Below are calculated values for 10 crystals of space group R3m. The table gives the band gaps, computed with HSE06+D3(BJ) in VASP. All structures come from an earlier relaxation with PBEsol. Unlike the other columns, the mean atomic mass was not calculated. It is taken from the formula.

| crystal | mean atomic mass (u) | band gap (eV) |
|---|---|---|
| Cs3Rb5O4 | 74.2 | 1.5 |
| SiC | 20.0 | 2.9 |
| InAlSb2 | 96.3 | 1.2 |
| Sb2CS | 71.9 | 0.0 |
| GaAl3As4 | 56.3 | 2.1 |
| Li2Ag2BrCl3 | 52.0 | 4.0 |
| GaInSb2 | 107.0 | 0.3 |
| CdHgS2 | 94.3 | 1.2 |
| AlInAs2 | 72.9 | 1.4 |
| GaInAs2 | 83.6 | 0.5 |

At the top of the range in band gap is Li2Ag2BrCl3, with 4.0 eV. At the bottom is Sb2CS, with 0.0 eV. The band gap and the mean atomic mass tend to move in opposite directions. A larger band gap usually comes with a lower mean atomic mass. InAlSb2 and Sb2CS go against this. InAlSb2 has a larger band gap (1.2 eV against 0.0 eV), yet its mean atomic mass is higher (96.3 u against 71.9 u). The 3 crystals that contain antimony have a mean band gap of 0.5 eV. The others have a mean of 1.9 eV.